The volume per atom and density given here for 17 crystals of space group P6_3/m come from PBE calculations in VASP 6.6.1.

| crystal | volume per atom (Å³) | density (g/cm³) |
|---|---|---|
| TaH3 | 7.6 | 10.0 |
| Si3N4 | 10.6 | 3.1 |
| AlN | 11.9 | 2.9 |
| Ge3N4 | 12.7 | 5.1 |
| Ru3Si | 13.6 | 10.1 |
| Li3B | 13.9 | 0.9 |
| Be3Bi | 15.2 | 6.5 |
| Nb3C | 15.2 | 7.9 |
| Al6W | 15.8 | 5.2 |
| Al3Ru2 | 16.1 | 5.8 |
| Si3B4 | 16.1 | 1.9 |
| Ti3Si2 | 16.3 | 4.1 |
| In3Mo3Te | 23.4 | 7.7 |
| Ge3P4 | 24.1 | 3.4 |
| Ba3AlN3 | 24.4 | 4.7 |
| Ca3TlRh | 29.7 | 4.8 |
| SiSe3 | 31.6 | 3.5 |

SiSe3 has the largest volume per atom in the table (31.6 Å³), TaH3 the smallest volume per atom (7.6 Å³). In this table, the volume per atom does not follow the density in any clear way. The density of a crystal is its mean atomic mass over its volume per atom. For mass in u and volume in Å³, the factor 1.6605 converts the ratio to g/cm³.